**Table of band gaps for crystals that contain yttrium**

For 8 crystals that contain yttrium, the band gaps were calculated with r2SCAN, using the unnamed code, and are collected in the table below. The crystal structures were relaxed beforehand with PBE. Unlike the other columns, the mean atomic mass comes from the formula alone and was not calculated.

| crystal | structure | mean atomic mass (u) | band gap (eV) |
|---|---|---|---|
| YAgSO | I-4m2 | 61 | 0.4 |
| Y2TaNO8 | Cm | 42 | 0.4 |
| YInN2 | P4/nmm | 58 | 1.1 |
| YScGa2N4 | Cm | 41 | 1.7 |
| Y2TaAsO8 | Cm | 47 | 3.1 |
| Y2TaPO8 | Cm | 43 | 3.2 |
| YTaO4 | P2_1 | 56 | 3.6 |
| Y2TaSbO8 | Cm | 51 | 3.8 |

Comparing the band gap with the mean atomic mass, no clear pattern appears in these data. The 5 crystals that contain tantalum have a mean band gap of 2.8 eV. For the others, the mean is 1.1 eV. Along the series Y2TaNO8 0.4 eV, Y2TaPO8 3.2 eV, Y2TaAsO8 3.1 eV, Y2TaSbO8 3.8 eV, where one element moves down its group, the band gap does not change in one direction throughout.